We consider 8 films that contain scandium. For each of them, minimum direct gap, electron affinity and ionisation energy were calculated with PBEsol, using Quantum ESPRESSO.

\begin{tabular}{lrrrrr}
\hline
crystal & crystal structure & film & minimum direct gap (eV) & electron affinity (eV) & ionisation energy (eV) \\
\hline
ScAl3O6(100) & – & 12 Å, Sc at the surface & 4.7 & 2.1 & 6.606 \\
ScGa2N3(10-10) & – & 8 Å, Sc at the surface & 1.5 & 2.2 & 3.667 \\
Sc3AlN4(010) & C2/m & 7.7 Å & 0.6 & 2.9 & 3.506 \\
ScInSO(11-20) & – & 7 Å, O at the surface & 1.6 & 3.2 & 4.517 \\
Sc3C2F(11-20) & P-3m1 & 5.0 Å & 0.3 & 3.2 & 3.449 \\
Sc2O3(0001) & R-3c & 7.1 Å & 5.0 & 3.6 & 8.379 \\
ScAl2GaO6(10-10) & P-3m1 & 10.9 Å & 2.5 & 3.7 & 6.099 \\
Sc2GeTe3Se(100) & Imm2 & 5.7 Å & 1.2 & 4.2 & 4.834 \\
\hline
\end{tabular}

Of all the crystals, Sc2GeTe3Se(100) has the largest electron affinity, with 4.2 eV. At the other end stands ScAl3O6(100), with 2.1 eV. Sorting by the ionisation energy does not put the electron affinity in any clear order. The two quantities appear unrelated here.